The following table summarizes the mean nearest-neighbour distance and surface energy of 10 films with (11-20) faces, as calculated with UPET at the PET-OMat-S level.

```
crystal          crystal structure    film  mean nearest-neighbour distance (Å)  surface energy (J/m²)
AlGaInN3(11-20)               P3m1   6.6 Å                               1.9074                    1.4
Zn2SeS(11-20)                  R3m   5.8 Å                               2.3359                    0.4
Al2AsP(11-20)                  R3m   3.9 Å                               2.3424                    0.6
Al3Ni(11-20)                  R-3m   5.7 Å                               2.4871                    1.2
CdS(11-20)                wurtzite  12.6 Å                               2.5236                    0.3
Li2ICl(11-20)                 R-3m  10.0 Å                               2.5418                    0.1
Ga2BiAs(11-20)                P3m1   6.5 Å                               2.5540                    0.3
ZnFeTe2(11-20)               P-3m1  10.4 Å                               2.5732                    0.3
MnFeTe2(11-20)               P-3m1   4.1 Å                               2.6279                    0.2
GaAuTe2(11-20)                 R3m   6.8 Å                               2.6385                    0.1
```

The mean nearest-neighbour distance ranges from 1.9074 Å for AlGaInN3(11-20) to 2.6385 Å for GaAuTe2(11-20). On the whole, crystals with a larger mean nearest-neighbour distance are found to have a lower surface energy. A deviation is observed for Al3Ni(11-20) compared with Zn2SeS(11-20). Its mean nearest-neighbour distance is larger (2.4871 Å against 2.3359 Å), but its surface energy (1.2 J/m²) is higher than that of Zn2SeS(11-20) (0.4 J/m²). Another deviation is observed for ZnFeTe2(11-20), whose mean nearest-neighbour distance is larger than that of Li2ICl(11-20) (2.5732 Å versus 2.5418 Å). Nevertheless, the surface energy obtained for ZnFeTe2(11-20), 0.3 J/m², is higher than the 0.1 J/m² found for Li2ICl(11-20).